These are calculated values, not measured ones: elastic constant C33, elastic constant C12, minimum optical phonon frequency and formation energy for 15 crystals of three elements, computed with MACE-MPA-0 using MACE.

```
crystal    structure  C33 (GPa)  C12 (GPa)  min. optical phonon at Γ (cm⁻¹)  formation energy (eV/atom)
Co3IrSi4          R3        436        166                           122.73                       -0.61
Fe3Ni4Pt      P4/mmm        316         93                           103.30                       -0.10
MgVN2           P3m1        307        148                            83.83                       -0.85
TiTaN2         P-3m1        567        204                           138.66                       -1.25
CoNiS2         P-3m1        214         95                            11.48                       -0.27
ScHfSi      P6_3/mmc        245         96                           105.51                       -0.47
Ga4InN5         R-3m        400        131                            64.90                        0.06
Cd5CuO6         P31m        110         91                            52.03                       -1.01
Mo5Ge6Pb        P3m1        132         57                            14.65                        0.32
Mn2FeNi       P4/mmm        156         99                           104.46                        0.03
TiTaN2          R-3m        333        178                            84.07                       -1.40
TiAlN2         P-4m2        225        125                           213.55                       -1.30
Fe9Ni2Pt      P4/mmm        221         80                           101.12                       -0.01
Al2Ni3Cu3       R-3m        281        115                            96.73                       -0.29
BaTi3O6       P4/mmm        283        167                          -186.34                       -2.80
```

There is a tendency for the elastic constant C33 to be higher where the elastic constant C12 is higher. TiAlN2 has a higher elastic constant C12 than Fe3Ni4Pt (125 GPa vs. 93 GPa), yet the elastic constant C33 of TiAlN2 is lower: 225 GPa vs. 316 GPa. Negative entries in this table are imaginary frequencies written with a minus sign. Their presence shows that the structure is not stable as given.